### Crystals of the CsCl type: lattice parameter a and net spin moment per atom

The following values are calculated, not measured: lattice parameter a and net spin moment per atom for 9 crystals of the CsCl type, obtained with AM05 in Quantum ESPRESSO 7.5.

```
crystal  a (Å)  net moment per atom (μB)
VFe       2.83                       0.4
MnPd      3.07                       2.2
AlFe      2.84                       0.3
FeCo      2.79                       2.2
MnAu      3.13                       0.0
CoPt      2.96                       1.2
MnHg      3.23                       1.8
MnZn      2.93                       1.4
FeRh      2.96                       2.1
```

I see no clear relation between the net spin moment per atom and the lattice parameter a in this table.